This table gives density and lattice parameter a for 9 crystals of the CsCl type. The values are not measured. They were calculated with PBEsol, using VASP. The mean atomic mass in the table is not a result of the calculations. It follows directly from the chemical formula.

```
crystal  density (g/cm³)  a (Å)  mean atomic mass (u)
KCl                  2.4   3.74                    37
RbCl                 3.4   3.89                    60
CsCl                 4.1   4.07                    84
LaMg                 4.5   3.91                    82
BaS                  5.1   3.80                    85
TiPd                 8.3   3.13                    77
TlS                  9.0   3.51                   118
LuHg                13.5   3.59                   188
PtC                 16.1   2.77                   104
```

CsCl has the largest lattice parameter a, 4.07 Å. PtC has the smallest, 2.77 Å. The table shows a tendency for the lattice parameter a to decrease as the density increases. Some crystals do not fit this tendency. The tendency does not hold for LaMg and KCl. For LaMg, the density is 4.5 g/cm³ and the lattice parameter a is 3.91 Å. For KCl, they are 2.4 g/cm³ and 3.74 Å. So LaMg has the higher density but the larger lattice parameter a. Consider the series KCl 3.74 Å, RbCl 3.89 Å, CsCl 4.07 Å. One element is replaced by the next one down the same group, and each time the lattice parameter a increases.